Each row below is one of 9 crystals that contain copper, with its Poisson's ratio, minimum optical phonon frequency and Debye temperature as calculated by UPET 0.3.1 using PET-OMat-S.

```
crystal     structure  Poisson's ratio  min. optical phonon at Γ (cm⁻¹)  elastic Debye temperature (K)
Co4NiCu5           Cm             0.34                               81                          387.1
CoCu3            C2/m             0.33                              120                          382.8
Mn2Cu2AsP        P4mm             0.32                               83                          330.9
Al2Cu2Pt         C2/m             0.35                               97                          318.5
Cu7W            Fm-3m             0.38                               70                          287.1
CoCuPdSn         Pmm2             0.37                               74                          261.1
Al2Cu2Te3S         C2             0.31                               55                          254.1
ZrCu2PbSe4         Pm             0.32                               46                          225.0
In2Cu2Bi         P3m1             0.41                               31                          133.5
```

On the whole, Debye temperature and minimum optical phonon frequency rise together here: a higher Debye temperature usually comes with a higher minimum optical phonon frequency. One exception is Co4NiCu5. Its Debye temperature is higher than that of Al2Cu2Pt (387.1 K against 318.5 K), yet its minimum optical phonon frequency is lower (81 cm⁻¹ against 97 cm⁻¹).

Among the crystals in the table, CoCu3 has the highest minimum optical phonon frequency at 120 cm⁻¹, and In2Cu2Bi has the lowest at 31 cm⁻¹. Grouping the rows helps here: the crystals that contain cobalt, 3 in all, have a mean minimum optical phonon frequency of 92 cm⁻¹, and the others have a mean of 64 cm⁻¹. For Co4NiCu5 and CoCu3 the Debye temperature is almost the same (387.1 K versus 382.8 K), yet the minimum optical phonon frequency of Co4NiCu5 is 81 cm⁻¹ and that of CoCu3 is 120 cm⁻¹.